# C-axis lattice thermal conductivity at 300 K and mean nearest-neighbour distance of crystals of space group P-3m1

The table lists the c-axis lattice thermal conductivity at 300 K and mean nearest-neighbour distance of 14 crystals of space group P-3m1, calculated with PET-OMAD-S in UPET 0.3.1. The column for mean atomic mass comes from the formula, not from the calculations.

| crystal | c-axis lattice thermal conductivity at 300 K (W/(m K)) | mean nearest-neighbour distance (Å) | mean atomic mass (u) |
|---|---|---|---|
| Cs2PtC2 | 11.0 | 2.208 | 97.0 |
| Hf2SN2 | 7.3 | 2.237 | 83.4 |
| Ca2MgTe3 | 4.5 | 3.052 | 81.2 |
| Rb2PtC2 | 14.5 | 2.150 | 78.0 |
| Ca2MgSe3 | 6.9 | 2.839 | 56.9 |
| Sr2CaS3 | 5.7 | 2.913 | 51.9 |
| SrZn2N2 | 9.0 | 2.215 | 49.3 |
| Zr2SN2 | 10.1 | 2.256 | 48.5 |
| CaMg2As2 | 4.8 | 2.720 | 47.7 |
| Sr2CaO3 | 5.6 | 2.488 | 43.9 |
| K2PdC2 | 13.0 | 2.095 | 41.7 |
| Sc2GaN3 | 7.9 | 2.184 | 33.6 |
| Ca2MgS3 | 11.5 | 2.717 | 33.4 |
| CaBe2P2 | 19.0 | 2.345 | 24.0 |

Compared pair by pair, the crystal whose c-axis lattice thermal conductivity at 300 K is higher usually has the smaller mean nearest-neighbour distance. CaBe2P2 and Sc2GaN3 go against this tendency. CaBe2P2 has the higher c-axis lattice thermal conductivity at 300 K (19.0 W/(m K) against 7.9 W/(m K)), yet its mean nearest-neighbour distance is larger: 2.345 Å against 2.184 Å. For the 3 entries that contain carbon, the mean c-axis lattice thermal conductivity at 300 K comes to 12.8 W/(m K). The other entries average 8.4 W/(m K).